For 18 point defects in crystals that contain titanium, we calculate the outward shift of the neighbours and defect formation energy with MACE-MPA-0, running the calculations in MACE 0.3.16, and collect the results in the table below.

| crystal | crystal structure | defect | mean outward shift of neighbours (Å) | defect formation energy (eV) |
|---|---|---|---|---|
| BaTiO3 | cubic perovskite | Ti vacancy, cell of 34 atoms | 0.213 | 12.933 |
| Ba2SrTi3O9 | Pmm2 | Ba vacancy, cell of 29 atoms | 0.037 | 8.049 |
| SrTi2PbO6 | Pmm2 | O vacancy (site 1 of 4), cell of 29 atoms | 0.103 | 5.202 |
| Ti7TaC4 | R3m | Ti vacancy (site 3 of 3), cell of 23 atoms | 0.037 | 4.142 |
| TiTaAlC | P-3m1 | Ta vacancy, cell of 31 atoms | -0.002 | 4.001 |
| TiO2 | P4_2/mnm | O vacancy, −1% biaxial strain in the (001) plane, cell of 47 atoms | 0.301 | 3.992 |
| TiTeS | – | Ti vacancy, sheet, cell of 35 atoms | 0.056 | 3.825 |
| Hf2TiC2N | I4mm | N vacancy, cell of 29 atoms | 0.066 | 3.638 |
| TiPtSn | half-Heusler | Sn vacancy, cell of 23 atoms | -0.014 | 3.434 |
| ZrTiN2 | C2/m | Ti vacancy (site 2 of 2), cell of 23 atoms | 0.119 | 2.981 |
| Ti5CN4 | R-3m | N vacancy (site 1 of 2), cell of 39 atoms | 0.062 | 2.928 |
| ZrTi5N6 | C2/m | N vacancy (next to 6 Ti), cell of 23 atoms | 0.071 | 2.624 |
| TiNbCN | R3m | N vacancy, cell of 27 atoms | 0.066 | 1.962 |
| Ti3Al5 | Pmmm | Al vacancy (site 2 of 4), cell of 31 atoms | -0.031 | 1.743 |
| Ti2NbAl5 | Pmm2 | Nb-on-Al antisite (site 2 of 5), −3% biaxial strain in the (100) plane, cell of 32 atoms | -0.003 | 0.887 |
| Ti2AlN3 | C2/m | Al vacancy, cell of 35 atoms | 0.141 | 0.618 |
| TiAlO3 | R3c | Ti-on-Al antisite, cell of 40 atoms | 0.134 | -0.109 |
| ZrTiPb2O6 | Imm2 | Zr-on-Ti antisite, cell of 40 atoms | 0.089 | -0.523 |

The highest defect formation energy belongs to the Ti vacancy in BaTiO3 (12.933 eV) and the lowest to the Zr-on-Ti antisite in ZrTiPb2O6 (-0.523 eV). We find no obvious pattern linking the defect formation energy to the outward shift of the neighbours across the table. With a defect formation energy of 4.001 eV against 3.992 eV, the Ta vacancy in TiTaAlC and the O vacancy in TiO2 look alike, yet their outward shifts of the neighbours differ clearly: -0.002 Å for the Ta vacancy in TiTaAlC, 0.301 Å for the O vacancy in TiO2.

These are neutral defects, with energies given for atoms exchanged with the pure elements.